For 13 point defects in crystals that contain phosphorus, the maximum gap near the Fermi level and defect formation energy were calculated with r2SCAN using VASP 6.6.1. The results are given in the table below.

```
crystal	crystal structure	defect	max. gap near the Fermi level (eV)	defect formation energy (eV)
Al3GaP4	Cm	P vacancy (site 2 of 4), cell of 31 atoms	1.079	4.531
Ga2InAsP2	Cm	In vacancy, cell of 35 atoms	1.260	4.423
Ga2InP3	I-4m2	In vacancy, cell of 29 atoms	1.236	4.184
GaInP2	R3m	Ga vacancy, cell of 27 atoms	0.655	3.763
Al4SbAs2P	Pmm2	P-on-Al antisite (next to 2 As, 1 P and 1 Sb), cell of 32 atoms	0.329	2.956
BPO4	I-4	O interstitial, cell of 49 atoms	5.592	2.867
Ga4SbAsP2	I-4	Ga-on-As antisite, cell of 40 atoms	0.818	2.184
HgP4	P2_1/c	P vacancy (next to 2 P), cell of 39 atoms	0.382	1.413
Al4Ga4As3P5	Cm	As-on-P antisite (site 1 of 5), cell of 32 atoms	1.567	0.159
GaInAsP	Pmm2	P-on-As antisite, cell of 32 atoms	0.748	-0.039
Ga2In4As3P3	Cm	Ga-on-In antisite (site 4 of 4), cell of 36 atoms	0.635	-0.243
Ga4P3N	P-4m2	P-on-N antisite, cell of 32 atoms	0.969	-0.730
AlIn2P3	P3m1	F interstitial, cell of 25 atoms	1.683	-2.552
```

With 5.592 eV, the O interstitial in BPO4 showed the largest maximum gap near the Fermi level of all entries. At the other end, the maximum gap near the Fermi level of the P-on-Al antisite in Al4SbAs2P was 0.329 eV. The data gave no indication that the maximum gap near the Fermi level and the defect formation energy were related. All defects were neutral, and their energies refer to atoms exchanged with the pure elements.